This section treats 11 crystals of space group Imm2. The table gives their volume per atom and maximum zone-centre phonon frequency without LO shift, each computed with PET-MAD-S 1.6 in UPET.

\begin{tabular}{lrr}
\hline
crystal & volume per atom (Å³) & max. phonon at Γ, no LO shift (cm⁻¹) \\
\hline
Si4GeC5 & 10.7 & 869.8 \\
SnPb2TeSe2 & 30.8 & 120.5 \\
Al5As2P3 & 21.4 & 447.9 \\
Mg3Te2Se & 31.1 & 285.8 \\
Au2SnTe3 & 32.6 & 171.0 \\
SiGe2 & 21.9 & 400.1 \\
Al5SbP4 & 22.1 & 440.7 \\
GaIn4Sb3As2 & 30.9 & 229.6 \\
Hf2TiNb4N7 & 10.9 & 582.4 \\
HfMo4CN4 & 10.8 & 664.5 \\
YAlGaN3 & 10.9 & 656.6 \\
\hline
\end{tabular}

On the whole, the volume per atom falls as the maximum zone-centre phonon frequency without LO shift rises, although the trend admits exceptions. Compare Mg3Te2Se with SnPb2TeSe2. The maximum zone-centre phonon frequency without LO shift of Mg3Te2Se is higher (285.8 cm⁻¹ against 120.5 cm⁻¹), while its volume per atom is larger (31.1 Å³ against 30.8 Å³). Among these crystals, Si4GeC5 has the highest maximum zone-centre phonon frequency without LO shift, 869.8 cm⁻¹, and SnPb2TeSe2 the lowest, 120.5 cm⁻¹.